## Calculated transverse speed of sound and lattice parameter a of crystals of space group Pm-3n

The table lists the transverse speed of sound and lattice parameter a of 13 crystals of space group Pm-3n, as calculated with PBEsol in VASP 6.6.1.

```
crystal  transverse speed of sound (km/s)   a (Å)
Ta3Sb                                2.45  5.2422
Zr3Tl                                2.49  5.5846
Al3Pt                                2.53  4.9389
Ti3Pt                                2.63  4.9768
PtMo3                                2.70  4.9574
W3Si                                 3.03  4.9040
Nb3Ir                                3.05  5.1094
Nb3Si                                3.41  5.0592
Mo3Ge                                3.58  4.9119
V3Rh                                 3.75  4.7193
AlMo3                                3.86  4.9240
V3As                                 3.97  4.6759
V3Co                                 4.04  4.5904
```

Where the transverse speed of sound is higher, the lattice parameter a is mostly smaller. Against the trend, a higher transverse speed of sound is found for Nb3Ir than for Al3Pt (3.05 km/s and 2.53 km/s), whereas the lattice parameter a of Nb3Ir is larger: 5.1094 Å, compared with 4.9389 Å. Nb3Si and PtMo3 also depart from the tendency. Although a higher transverse speed of sound is obtained for Nb3Si (3.41 km/s, compared with 2.70 km/s for PtMo3), its lattice parameter a of 5.0592 Å is larger than the 4.9574 Å found for PtMo3. Among the crystals, 3 contain vanadium. Their mean transverse speed of sound is 3.92 km/s, against 2.97 km/s for the remainder. The transverse speed of sound ranges from 2.45 km/s for Ta3Sb to 4.04 km/s for V3Co.